Calculated band gaps of crystals that contain tin

I run PBE calculations in FLEUR MaX-R8.1 for 10 crystals that contain tin, and the table shows the resulting band gaps. I include the mean atomic mass for comparison, but it comes straight from the formula, not from the calculations.

```
crystal               structure  band gap (eV)  mean atomic mass (u)
CaSnO3         cubic perovskite            1.4                 41.36
SrSnO3                     Imma            1.6                 50.87
ZnSnO2                      R3m            0.4                 54.02
NbSn2SbO6                P4/mmm            0.0                 54.81
HfSnO4                     R-3m            2.1                 60.20
Fe3Mo3GeSn                   Pm            0.0                 80.84
MoSn2                    P6_222            0.2                111.12
InSn2Sb                 Heusler            0.0                118.50
Cu2AgAu2PdSn2                Pm            0.0                121.59
SnBi2Te2S2                I-4m2            0.0                122.28
```

Averaged over the crystals that contain oxygen, 5 in all, the band gap is 1.1 eV. For the rest it is 0.0 eV. As a rule, though not a strict one, a crystal with a larger band gap has a lower mean atomic mass.

Against this tendency, MoSn2 has a larger band gap than NbSn2SbO6 (0.2 eV against 0.0 eV) and yet a higher mean atomic mass (111.12 u against 54.81 u). One more counterexample involves CaSnO3 and HfSnO4. For CaSnO3 the band gap is 1.4 eV, and for HfSnO4 it is 2.1 eV, so HfSnO4 has the larger band gap, but the mean atomic mass of HfSnO4 (60.20 u) is higher than that of CaSnO3 (41.36 u).